Calculated band gap, elastic constant C33 and mean nearest-neighbour distance of crystals that contain zirconium

For 13 crystals that contain zirconium I computed the band gap, elastic constant C33 and mean nearest-neighbour distance with r2SCAN+rVV10 in the unnamed plane-wave code. The table gives the results.

```json
[
  {"crystal": "Li2ZrWO6", "structure": "P4/m", "band gap (eV)": 2.59, "C33 (GPa)": 480.6, "mean nearest-neighbour distance (Å)": 2.014},
  {"crystal": "Ca2ZrTiO6", "structure": "P4/mmm", "band gap (eV)": 2.90, "C33 (GPa)": 363.9, "mean nearest-neighbour distance (Å)": 2.120},
  {"crystal": "Mg2ZrTiO6", "structure": "P4/mmm", "band gap (eV)": 1.81, "C33 (GPa)": 357.1, "mean nearest-neighbour distance (Å)": 2.101},
  {"crystal": "ZrTiPb2O6", "structure": "P4/mmm", "band gap (eV)": 2.66, "C33 (GPa)": 326.6, "mean nearest-neighbour distance (Å)": 2.150},
  {"crystal": "ZrTaF6", "structure": "Fm-3m", "band gap (eV)": 0.00, "C33 (GPa)": 269.9, "mean nearest-neighbour distance (Å)": 2.048},
  {"crystal": "ZrTiSnPbO6", "structure": "R3m", "band gap (eV)": 2.29, "C33 (GPa)": 206.7, "mean nearest-neighbour distance (Å)": 2.029},
  {"crystal": "ZrTiSn2O6", "structure": "R3m", "band gap (eV)": 2.32, "C33 (GPa)": 161.9, "mean nearest-neighbour distance (Å)": 1.997},
  {"crystal": "ZrWTe2S2", "structure": "P-6m2", "band gap (eV)": 0.00, "C33 (GPa)": 48.1, "mean nearest-neighbour distance (Å)": 2.688},
  {"crystal": "ZrMoS4", "structure": "P-6m2", "band gap (eV)": 0.00, "C33 (GPa)": 44.6, "mean nearest-neighbour distance (Å)": 2.492},
  {"crystal": "ZrSe2", "structure": "CdI2 type", "band gap (eV)": 0.60, "C33 (GPa)": 37.9, "mean nearest-neighbour distance (Å)": 2.692},
  {"crystal": "ZrS2", "structure": "CdI2 type", "band gap (eV)": 1.17, "C33 (GPa)": 37.0, "mean nearest-neighbour distance (Å)": 2.565},
  {"crystal": "Zr2SeS3", "structure": "P3m1", "band gap (eV)": 0.86, "C33 (GPa)": 36.8, "mean nearest-neighbour distance (Å)": 2.586},
  {"crystal": "ZrSeS", "structure": "P3m1", "band gap (eV)": 0.57, "C33 (GPa)": 36.7, "mean nearest-neighbour distance (Å)": 2.622}
]
```

Crystals with a higher elastic constant C33 mostly have a smaller mean nearest-neighbour distance. One exception is Ca2ZrTiO6: its elastic constant C33 is higher than that of ZrTiSn2O6 (363.9 GPa against 161.9 GPa), yet its mean nearest-neighbour distance is larger (2.120 Å against 1.997 Å). At the top of the range in elastic constant C33 is Li2ZrWO6 with 480.6 GPa, at the bottom ZrSeS with 36.7 GPa.